**Point defects in crystals that contain nitrogen, with calculated change in volume per atom and distance to the site's neighbours**

The table below lists change in volume per atom and distance to the site's neighbours for 15 point defects in crystals that contain nitrogen, calculated with PET-OMat-S in UPET 0.3.1.

```
crystal     crystal structure                                             defect  change in volume (%)  mean distance to neighbours (Å)
ZrHf4NbN6                P3m1                                             25% Pb                13.290                           3.0980
Si2N2O                 Cmc2_1                                             25% Bi                11.986                           2.2255
ZrTiVN3                  P3m1                                           16.7% Cl                11.922                           2.7416
In4AsN3                 P-43m                         Sn-doped, cell of 32 atoms                 4.524                           2.8777
Si2GeN4                    Pm                         Ce-doped, cell of 42 atoms                 4.133                           2.1674
AlGa7N8                    Cm                         Si-doped, cell of 48 atoms                 3.324                           2.2487
Li3N                   P6/mmm                         Pb-doped, cell of 32 atoms                 2.683                           2.5351
Ge2SnN4                    Cc                         Sb-doped, cell of 28 atoms                 2.589                           2.0827
Al2GaInN4               P-42m                                             25% Zn                 2.036                           2.0412
AlIn3N4                  P3m1                                              25% C                 1.592                           2.2075
Ge2SiN4                P2_1/m                          C-doped, cell of 28 atoms                 1.198                           1.8718
ZrN                    I4/mmm  6.25% C, −0.75% biaxial strain in the (001) plane                 0.240                           2.2721
Ti2CN                    R-3m                                              25% O                -0.374                           2.2004
SiGe2Sn3N8                 Pm                          V-doped, cell of 42 atoms                -0.993                           1.8586
AlAuC2N4                 C2/m                                            16.7% B                -1.222                           1.3397
```

As a tendency, the crystals whose change in volume per atom is larger also show a larger distance to the site's neighbours. Against the tendency, Ce-doped Si2GeN4 shows a larger change in volume per atom than ZrN with 6.25% C (4.133 % against 0.240 %) together with a smaller distance to the site's neighbours (2.1674 Å against 2.2721 Å). The tendency is broken by Si2N2O with 25% Bi and Pb-doped Li3N as well. The change in volume per atom is larger for Si2N2O with 25% Bi (11.986 %) than for Pb-doped Li3N (2.683 %), while the distance to the site's neighbours of Si2N2O with 25% Bi (2.2255 Å) is smaller than the distance to the site's neighbours of Pb-doped Li3N (2.5351 Å).